Using optB86b-vdW as implemented in VASP, the net spin moment per atom, Fermi velocity, degree of spin polarisation near the Fermi level and density of states near the Fermi level of 8 crystals that contain cobalt were calculated. The results are shown below. Before these calculations, the structures were relaxed with PBE.

```
crystal	structure	net moment per atom (μB)	mean Fermi velocity (×10⁵ m/s)	degree of spin polarisation (%)	DOS within 0.2 eV of the Fermi level (states/eV per atom)
Al2CoNi	P4/mmm	0.133	4.44	12.9	0.493
VFeCoGe	F-43m	0.492	1.85	83.6	0.521
Al2CoIr	P4/mmm	0.055	3.90	19.3	0.320
CoCu	WC type	0.773	3.06	67.3	1.050
Al2CoRh	P4/mmm	0.052	3.55	23.4	0.363
MnCo2Pd	P4mm	1.830	2.94	50.3	0.771
FeCo3	Pmm2	1.787	2.14	65.8	1.144
CoNi2Pt	C2/m	0.849	2.49	72.1	1.311
```

The net spin moment per atom is largest for MnCo2Pd and smallest for Al2CoRh, with values of 1.830 μB and 0.052 μB. The net spin moment per atom and the density of states near the Fermi level tend to rise together: a larger net spin moment per atom usually comes with a higher density of states near the Fermi level. Not every pair follows the pattern. For MnCo2Pd and CoNi2Pt, the net spin moments per atom are 1.830 μB and 0.849 μB, so MnCo2Pd has the larger net spin moment per atom, yet the densities of states near the Fermi level are 0.771 states/eV per atom and 1.311 states/eV per atom, and the density of states near the Fermi level of MnCo2Pd is the lower one. Averaged over the 3 crystals that contain aluminium, the net spin moment per atom is 0.080 μB, compared with 1.146 μB for the rest.